# Computed lattice parameter a and density for crystals of space group R-3m that contain carbon

Using optB86b-vdW in VASP, we calculated the lattice parameter a and density of 6 crystals of space group R-3m that contain carbon, and the results are collected in the table below. The mean atomic mass needs no calculation of this kind, as it follows from the formula alone.

```
crystal	a (Å)	density (g/cm³)	mean atomic mass (u)
ZrVC2	3.135	6.4	41.5
Ti2GaC	3.064	5.4	44.4
ZrNbC2	3.239	7.2	52.0
Nb2GaC	3.142	7.7	66.9
ZrTaC2	3.228	10.3	74.0
Hf2GaC	3.270	11.3	109.7
```

The lattice parameter a spans the range from 3.064 Å for Ti2GaC to 3.270 Å for Hf2GaC. The lattice parameter a and the density move together for most of these crystals, a larger lattice parameter a generally coming with a higher density. The trend is not without exceptions. The lattice parameter a of ZrNbC2 is larger than that of Nb2GaC, 3.239 Å compared with 3.142 Å, but the density of ZrNbC2 is lower: 7.2 g/cm³ against 7.7 g/cm³.